LAMMPS calculations with EAM give the maximum shift of a host atom and outward shift of the neighbours listed here for 11 point defects in crystals that contain titanium.

<table>
<tr><th>crystal</th><th>crystal structure</th><th>defect</th><th>max. shift of a host atom (Å)</th><th>mean outward shift of neighbours (Å)</th></tr>
<tr><td>TiW2</td><td>Cmmm</td><td>W vacancy (site 3 of 3), cell of 35 atoms</td><td>0.15</td><td>-0.10</td></tr>
<tr><td>TiW7</td><td>P2/m</td><td>W vacancy (site 3 of 4), cell of 31 atoms</td><td>0.08</td><td>-0.06</td></tr>
<tr><td>TiAlCu</td><td>P3m1</td><td>Ti vacancy, cell of 26 atoms</td><td>0.07</td><td>-0.05</td></tr>
<tr><td>TiNi</td><td>P2_1/m</td><td>Ni vacancy, −1.5% biaxial strain in the (010) plane, cell of 23 atoms</td><td>0.44</td><td>-0.04</td></tr>
<tr><td>TiAl3</td><td>Cmmm</td><td>Ti vacancy, cell of 35 atoms</td><td>0.04</td><td>-0.03</td></tr>
<tr><td>Ti2Ag</td><td>I4/mmm</td><td>Ag vacancy, cell of 26 atoms</td><td>0.05</td><td>-0.03</td></tr>
<tr><td>ZrTi2</td><td>P6/mmm</td><td>Ti-on-Zr antisite, cell of 36 atoms</td><td>0.03</td><td>-0.02</td></tr>
<tr><td>TiTaMo4</td><td>Amm2</td><td>Mo-on-Ta antisite, cell of 36 atoms</td><td>0.02</td><td>-0.01</td></tr>
<tr><td>Ti2Al5</td><td>R-3m</td><td>Al-on-Ti antisite, cell of 28 atoms</td><td>0.03</td><td>-0.01</td></tr>
<tr><td>TiW</td><td>CsCl type</td><td>W-on-Ti antisite, cell of 32 atoms</td><td>0.02</td><td>-0.01</td></tr>
<tr><td>TiAl</td><td>P4/mmm</td><td>Ti-on-Al antisite, cell of 32 atoms</td><td>0.02</td><td>0.01</td></tr>
</table>

- The Ti-on-Al antisite in TiAl has the largest outward shift of the neighbours in the table, 0.01 Å, and the W vacancy in TiW2 the smallest, -0.10 Å.
- Crystals with a larger outward shift of the neighbours mostly have a smaller maximum shift of a host atom.
- Compare the Ni vacancy in TiNi and the W vacancy in TiW7: the outward shift of the neighbours is larger for the Ni vacancy in TiNi (-0.04 Å, against -0.06 Å), but the maximum shift of a host atom is larger (0.44 Å, against 0.08 Å).
- The 3 crystals that contain tungsten have a mean outward shift of the neighbours of -0.06 Å, the others one of -0.02 Å.